Calculated density, minimum direct gap and mean nearest-neighbour distance for crystals that contain nitrogen

For this part of the report we calculated the density, minimum direct gap and mean nearest-neighbour distance of 10 crystals that contain nitrogen using PBEsol+D3(BJ) in SIESTA, and the results are collected in the table. We did not need any calculation for the mean atomic mass, because it comes straight from the formula.

\begin{tabular}{lrrrrr}
\hline
crystal & structure & mean atomic mass (u) & density (g/cm³) & minimum direct gap (eV) & mean nearest-neighbour distance (Å) \\
\hline
InAlN2 & P3m1 & 42 & 5.5 & 1.05 & 1.950 \\
Al5InN6 & P31m & 28 & 4.2 & 3.21 & 1.901 \\
GaAlN2 & R3m & 31 & 4.8 & 2.84 & 1.899 \\
AlN & zinc blende & 20 & 3.3 & 4.36 & 1.888 \\
AlN & wurtzite & 20 & 3.3 & 4.33 & 1.885 \\
ZnSiN2 & R3m & 30 & 4.9 & 0.85 & 1.775 \\
CaSi6N8 & Imm2 & 21 & 3.1 & 3.31 & 1.767 \\
Si3N4 & P6\_3/m & 20 & 3.2 & 4.28 & 1.734 \\
LiNO3 & R-3c & 14 & 2.5 & 3.21 & 1.439 \\
H13C16NO2 & P-1 & 8 & 1.6 & 0.58 & 1.204 \\
\hline
\end{tabular}

Most of the time, the crystals whose mean nearest-neighbour distance is larger are also the ones whose density is higher. This does not hold for Al5InN6 and ZnSiN2, though: the mean nearest-neighbour distance of Al5InN6 is larger (1.901 Å compared with 1.775 Å), yet its density is lower than that of ZnSiN2 (4.2 g/cm³ compared with 4.9 g/cm³). InAlN2 comes out with the largest mean nearest-neighbour distance in the table, 1.950 Å, while H13C16NO2 has the smallest, 1.204 Å. The mean nearest-neighbour distance is almost the same for ZnSiN2 (1.775 Å) and CaSi6N8 (1.767 Å), while the density differs clearly: 4.9 g/cm³ against 3.1 g/cm³.